### Calculated minimum optical phonon frequency, Debye temperature, Young's modulus and elastic constant C44 for crystals that contain aluminium

The values in this table are minimum optical phonon frequency, Debye temperature, Young's modulus and elastic constant C44 for 11 crystals that contain aluminium, calculated in MACE at the MACE-MPA-0+D3(BJ) level.

```
crystal	structure	min. optical phonon at Γ (cm⁻¹)	elastic Debye temperature (K)	Young's modulus (GPa)	C44 (GPa)
AlCd2CuTe4	I-42m	38	173	40	21.06
AlInSe3	R32	49	228	56	16.57
AlInS3	R32	83	351	87	27.58
YAlO3	R-3	171	574	190	75.91
AlGaIn2O6	P-6m2	87	529	206	102.51
Y2AlGa2N5	R-3m	-109	552	222	89.55
AlInO3	R3c	140	602	243	91.22
ScAl5N6	R32	132	837	275	196.54
LuAl2CNO	R-3m	68	631	299	121.70
HfAl2SnO6	P4/mmm	-173	619	301	133.04
Sc3AlGaN5	I4mm	61	807	338	144.83
```

In this table there is no clear relation between the Debye temperature and the minimum optical phonon frequency. LuAl2CNO and HfAl2SnO6 have nearly the same Debye temperature (631 K and 619 K), but their minimum optical phonon frequencies differ clearly, at 68 cm⁻¹ and -173 cm⁻¹. In the table of phonon frequencies, a negative value stands for an imaginary frequency. When one appears, the structure is not stable in this form.